The volume per atom and band gap of crystals of the NiAs type

What follows is a table of 7 crystals of the NiAs type together with their volume per atom and band gap. The values are not measured but calculated, using PBE as implemented in the unnamed plane-wave code.

| crystal | volume per atom (Å³) | band gap (eV) |
|---|---|---|
| KI | 46.42 | 3.72 |
| KBr | 37.83 | 4.24 |
| KCl | 32.57 | 4.98 |
| AgCl | 21.93 | 0.91 |
| CuW | 16.46 | 0.00 |
| BSe | 13.47 | 0.00 |
| AlN | 8.62 | 4.82 |

Where a single element is replaced by the next one down its group, the band gap falls each time, as the series KCl 4.98 eV, KBr 4.24 eV, KI 3.72 eV shows. As far as this set of crystals is concerned, the volume per atom gives no clear indication of the band gap. Among the 3 crystals that contain potassium, the band gap is 4.31 eV on average, while the remaining crystals give a mean of 1.43 eV.

Because PBE usually overestimates volumes slightly, the densities obtained with it are generally a little too low.